**Table of minimum direct gap and volume per atom for crystals with the zinc-blende structure**

The table below lists minimum direct gap and volume per atom for 10 crystals with the zinc-blende structure, calculated with rSCAN in GPAW 26.7.0.

| crystal | minimum direct gap (eV) | volume per atom (Å³) |
|---|---|---|
| AlN | 4.92 | 10.425 |
| GeC | 3.83 | 11.931 |
| BAs | 3.45 | 13.682 |
| ScN | 2.81 | 14.345 |
| AlAs | 2.58 | 22.888 |
| AgCl | 1.58 | 26.834 |
| AgBr | 1.47 | 30.568 |
| GaAs | 0.92 | 22.914 |
| HfC | 0.56 | 15.877 |
| GaSb | 0.45 | 28.741 |

Of all entries, AgBr shows the largest volume per atom and AlN the smallest: 30.568 Å³ against 10.425 Å³. Volume per atom and minimum direct gap tend to move in opposite directions: where volume per atom is larger, minimum direct gap is usually smaller. Compare AgCl and HfC: AgCl has the larger volume per atom (26.834 Å³, 15.877 Å³), yet its minimum direct gap of 1.58 eV is larger than that of HfC, 0.56 eV. Replacing one element by the next heavier one in its group raises volume per atom each time: BAs 13.682 Å³, AlAs 22.888 Å³, GaAs 22.914 Å³.